Density, band gap and formation energy computed for a set of crystals of space group R3m that contain sulfur

The values of density, band gap and formation energy shown here for 15 crystals of space group R3m that contain sulfur were obtained from calculations with optB88-vdW, run in SIESTA 5.4.2.

```
crystal,density (g/cm³),band gap (eV),formation energy (eV/atom)
GeSb2S4,4.3,0.251,-0.416
Mg4CdSe2S3,3.1,2.176,-1.427
ZnHgSeS,6.4,0.000,-0.584
GaInS2,4.1,0.673,-0.704
CdHgSeS,6.2,0.000,-0.516
Zn4CdSe2S3,4.7,1.306,-0.874
Zn4Se3S,4.9,1.308,-0.795
Al2SeS,2.8,1.339,-1.037
ScNbPS2,3.9,0.000,-1.475
Hg7Se3S4,7.4,0.000,-0.350
WMoS4,6.2,0.829,-1.182
TaMoS4,6.0,0.000,-1.299
ZnCdSeS,4.8,0.569,-0.724
Cd7Se3S4,5.0,0.621,-0.711
Mg7Se3S4,2.5,2.768,-1.562
```

There is a general tendency for a higher density to go with a smaller band gap. The comparison of WMoS4 with ScNbPS2 runs against the tendency: the density of WMoS4 is higher (6.2 g/cm³ against 3.9 g/cm³), whereas its band gap is larger (0.829 eV against 0.000 eV).